### Young's modulus, elastic constant C33 and longitudinal speed of sound for crystals of four elements

For 9 crystals of four elements we ran PBEsol calculations in VASP 6.6.1. The table shows the resulting Young's modulus, elastic constant C33 and longitudinal speed of sound.

```
crystal     structure  Young's modulus (GPa)  C33 (GPa)  longitudinal speed of sound (km/s)
YSc2AlN4       P4/mmm                    347        399                                9.04
MgTiAl2N4       P-6m2                    218        312                                9.23
Be2SiSnAs4        I-4                    120        120                                5.41
Cd3TeSeS         P3m1                     40         81                                3.54
AgBiPI            R3m                     35         64                                3.04
CsSnI2Br       P4/mmm                     23         49                                2.64
Rb2KAu3Sb2       R-3m                     20         44                                2.09
Na2Zn2SeC        P4mm                     51         35                                3.64
Cs2CuSbF6      P4/mmm                     35         17                                3.09
```

If you compare pairs of crystals, the one with the higher longitudinal speed of sound mostly also has the higher Young's modulus. Compare MgTiAl2N4 with YSc2AlN4: MgTiAl2N4 has a higher longitudinal speed of sound (9.23 km/s versus 9.04 km/s), and still its Young's modulus of 218 GPa is lower than the 347 GPa of YSc2AlN4. The longitudinal speed of sound ranges from 2.09 km/s for Rb2KAu3Sb2 up to 9.23 km/s for MgTiAl2N4.